Below are 11 films with (001) faces with their density of states near the Fermi level and work function, as calculated using VASP 6.6.1 with PBE+rVV10L. Relaxation of the crystal structures had been carried out with PBE beforehand.

| crystal | crystal structure | film | DOS within 0.2 eV of the Fermi level (states/eV per atom) | work function (eV) |
|---|---|---|---|---|
| In(001) | I4/mmm | 13.9 Å | 0.46 | 4.012 |
| LaB12(001) | Fm-3m | 3.8 Å | 0.20 | 4.946 |
| ZrHf2CN2(001) | I4/mmm | 6.9 Å | 0.26 | 2.554 |
| SrSi(001) | Cmcm | 16.2 Å | 0.29 | 2.849 |
| Fe(001) | bcc | 15.6 Å | 1.13 | 4.005 |
| TiN(001) | rock salt | 12.8 Å | 0.37 | 3.025 |
| ScSb(001) | rock salt | 17.6 Å | 0.19 | 4.361 |
| TiSi2(001) | Fddd | 4.3 Å | 0.79 | 4.023 |
| Tc(001) | fcc | 7.7 Å | 1.28 | 4.540 |
| HfN(001) | rock salt | 6.8 Å | 0.34 | 2.592 |
| NbCrP(001) | Pnma | 3.7 Å | 0.97 | 4.191 |

At the top of the density of states near the Fermi level range sits Tc(001) with 1.28 states/eV per atom. At the bottom is ScSb(001) with 0.19 states/eV per atom. In this set, knowing the work function of a crystal says little about its density of states near the Fermi level. Close in work function (4.012 eV vs. 4.005 eV), In(001) and Fe(001) still differ clearly in density of states near the Fermi level: 0.46 states/eV per atom against 1.13 states/eV per atom.